# On the volume per atom and density of crystals of space group P4/mmm

For 11 crystals of space group P4/mmm, the volume per atom and density were calculated with PBE using the unnamed plane-wave code, and the results are gathered in the following table.

```
crystal	volume per atom (Å³)	density (g/cm³)
PtIr2	15.9	20.21
Ta2H3	10.1	12.00
NaTiPt2	17.5	10.96
Ag3Sb2	24.7	7.64
GaCuSe2	18.8	6.45
GaAs3	19.8	6.19
Cd4Se	28.6	6.14
LaF5	18.9	3.43
Sc3B2P	18.9	2.75
Ca3As	45.2	1.79
Na2H	25.2	1.03
```

Of all the crystals listed, Ca3As shows the largest volume per atom (45.2 Å³), while the smallest volume per atom belongs to Ta2H3 (10.1 Å³). The volume per atom and the density tend to run in opposite directions here: a larger volume per atom usually goes together with a lower density. An exception can be seen in Ag3Sb2 compared with LaF5, since Ag3Sb2 has a larger volume per atom (24.7 Å³ as opposed to 18.9 Å³) but a higher density (7.64 g/cm³ as opposed to 3.43 g/cm³). Since density is the mean atomic mass divided by the volume per atom, the heavier atoms of Ag3Sb2, averaging 113.43 u against 38.98 u for LaF5, make it the denser of the two despite its larger volume per atom.